### Computed minimum direct gap and surface energy for films with (11-20) faces

The following table gives the minimum direct gap and surface energy for 8 films with (11-20) faces. Every entry is the result of a PBE calculation performed with FLEUR.

| crystal | crystal structure | film | minimum direct gap (eV) | surface energy (J/m²) |
|---|---|---|---|---|
| KNaCl2(11-20) | R-3m | 10.6 Å | 4.32 | 0.251 |
| Sr2H3I(11-20) | P-3m1 | 10.6 Å | 2.39 | 0.386 |
| SrSnSe2(11-20) | R-3m | 4.4 Å | 2.07 | 0.270 |
| BaMg2P2(11-20) | P-3m1 | 13.2 Å | 1.59 | 0.725 |
| Pb2SeS(11-20) | R-3m | 8.6 Å | 1.36 | 0.243 |
| Li3As(11-20) | P6/mmm | 9.0 Å | 1.35 | 0.499 |
| MgZnO2(11-20) | R-3m | 9.1 Å | 1.11 | 1.661 |
| Cs2O(11-20) | R-3m | 10.6 Å | 0.60 | 0.150 |

No crystal in the table exceeds KNaCl2(11-20) in minimum direct gap (4.32 eV), and none falls below Cs2O(11-20) (0.60 eV). Between minimum direct gap and surface energy the table shows no evident connection.